## Table of defect formation energy and outward shift of the neighbours for point defects in crystals that contain selenium

This entry collects defect formation energy and outward shift of the neighbours of 8 point defects in crystals that contain selenium, each obtained with PET-MAD-S 1.6 in UPET.

```
crystal,crystal structure,defect,defect formation energy (eV),mean outward shift of neighbours (Å)
Mg2SeS,C2/m,"S vacancy, −2.4% biaxial strain in the (11-20) plane, cell of 71 atoms",3.92,0.270
Mg4CdTe4Se,R-3m,"Te vacancy (next to 3 Cd and 3 Mg), cell of 29 atoms",2.24,0.221
Rb2Li2SeS,P2_1/m,"Se vacancy, cell of 23 atoms",5.45,0.200
Ti3Se4,P6_3/m,"Se vacancy (4-fold site), cell of 27 atoms",4.04,0.116
CdPb3Te2Se2,R-3m,"Se-on-Pb antisite (next to 6 Se), cell of 32 atoms",2.34,0.009
Cu3Se2,P-42_1m,"Cu-on-Se antisite, cell of 30 atoms",1.67,0.001
Bi5SbTe8Se,–,"Se-on-Te antisite (site 2 of 8), sheet, cell of 30 atoms",-0.11,-0.044
MgPbSeC,R3m,"C-on-Se antisite, cell of 28 atoms",4.14,-0.369
```

The defect formation energies span −0.11 eV (the Se-on-Te antisite in Bi5SbTe8Se) to 5.45 eV (the Se vacancy in Rb2Li2SeS). No clear link between outward shift of the neighbours and defect formation energy appears among these crystals.

Each defect is neutral, and atoms that are added or removed are exchanged with the pure elements.